Data set: ionisation energy and band gap of films that contain phosphorus

Here we report the ionisation energy and band gap for 16 films that contain phosphorus, all calculated with LDA using GPAW 26.7.0. Before these calculations, we relax all crystal structures with PBE.

```
crystal,crystal structure,film,ionisation energy (eV),band gap (eV)
GaAlP2(11-20),P3m1,3.9 Å,6.055,1.995
Al2PN(11-20),R3m,3.5 Å,5.920,2.737
Al5P4N(100),Imm2,7.5 Å,5.816,1.421
B6P(0001),R-3m,7.9 Å,5.702,1.177
Ga2PN(11-20),P3m1,7.1 Å,5.546,0.992
GaInP2(11-20),R3m,6.1 Å,5.535,0.552
AlInP2(11-20),R3m,6.1 Å,5.521,0.568
AlGa3AsP3(010),Cm,9.8 Å,5.518,0.912
Al2GaAs2P(100),Imm2,8.0 Å,5.464,1.202
GaInAsP(11-20),R3m,4.1 Å,5.463,1.683
ZnP2(001),P2_1/c,11.2 Å,5.349,0.325
Ga5As3P2(110),–,"10 Å, P at the surface",5.314,0.791
AlGa2As2P(010),Imm2,12.0 Å,5.250,0.992
In3SbP2(11-20),P3m1,6.6 Å,5.229,0.532
B3SbP2(11-20),P3m1,8.5 Å,4.990,0.152
In2B2SbP3(11-20),–,"7 Å, Sb at the surface",4.849,0.317
```

The table's largest band gap belongs to Al2PN(11-20) (2.737 eV), its smallest to B3SbP2(11-20) (0.152 eV). In most cases, a crystal whose ionisation energy is higher also has a larger band gap. The tendency does not hold for Ga2PN(11-20) and GaInAsP(11-20). Although Ga2PN(11-20) has a higher ionisation energy (5.546 eV, against 5.463 eV for GaInAsP(11-20)), its band gap of 0.992 eV is smaller than the 1.683 eV of GaInAsP(11-20). For the 3 crystals that contain nitrogen, the band gap averages 1.717 eV, compared with 0.861 eV for the rest.